Calculated minimum direct gap and surface energy of films that contain phosphorus

In this section I turn to 11 films that contain phosphorus. Their minimum direct gap and surface energy, as listed below, come from calculations with PBEsol that I carried out in VASP.

| crystal | crystal structure | film | minimum direct gap (eV) | surface energy (J/m²) |
|---|---|---|---|---|
| SiGeP2(010) | Cm | 6.9 Å | 0.5 | 0.683 |
| CaCuP(11-20) | P6_3/mmc | 6.0 Å | 0.5 | 1.309 |
| AlGa2InP4(010) | Cm | 5.9 Å | 1.1 | 0.791 |
| BaCdPF(100) | P4/nmm | 8.6 Å | 1.2 | 0.701 |
| Al2B2PN3(010) | Cm | 4.0 Å | 0.7 | 1.273 |
| NbPO5(100) | P4/nmm | 9.7 Å | 2.5 | 1.285 |
| Al5InP6(010) | Cm | 17.6 Å | 1.5 | 0.988 |
| AlTlAsP(11-20) | P3m1 | 8.2 Å | 1.1 | 0.426 |
| Ga5SbAs2P2(100) | Imm2 | 8.0 Å | 0.7 | 0.680 |
| Al2GaP3(100) | Imm2 | 3.9 Å | 2.2 | 0.775 |
| Sr2PH(11-20) | P3m1 | 8.8 Å | 1.4 | 0.606 |

The surface energy gives little indication of the minimum direct gap here. The two do not appear to be related in any clear way. Similar surface energies do not imply similar minimum direct gaps, as Al2B2PN3(010) and NbPO5(100) show: 1.273 J/m² and 1.285 J/m² in surface energy, but 0.7 eV and 2.5 eV in minimum direct gap.